## Young's modulus and bulk modulus for a set of crystals that contain cobalt

Below are calculated Young's modulus and bulk modulus for 9 crystals that contain cobalt. The calculations used PBEsol and ran in the unnamed plane-wave code.

| crystal | structure | Young's modulus (GPa) | bulk modulus (GPa) |
|---|---|---|---|
| Ta5CoMo4 | P4/mmm | 222.84 | 244.37 |
| Ga2CoNi | P4mm | 154.61 | 187.70 |
| Mn4Co3Pd | P4/mmm | 253.14 | 198.27 |
| Co2Sn3Pb | Fmm2 | 138.01 | 108.55 |
| ZrTiCo2Sb2 | P-4m2 | 210.21 | 152.47 |
| TaCo3 | Cu3Au type | 383.49 | 273.63 |
| FeCo8Ni3 | P-31m | 288.47 | 234.90 |
| CoPtSiGe | Pmn2_1 | 228.14 | 186.26 |
| ZrTi3Co4Sb4 | P-43m | 209.32 | 154.51 |

The bulk modulus and the Young's modulus tend to rise together. Where the bulk modulus is higher, the Young's modulus is usually higher too. The tendency does not hold for Ta5CoMo4 and Mn4Co3Pd. With 244.37 GPa against 198.27 GPa, Ta5CoMo4 has the higher bulk modulus, but with 222.84 GPa against 253.14 GPa, its Young's modulus is lower.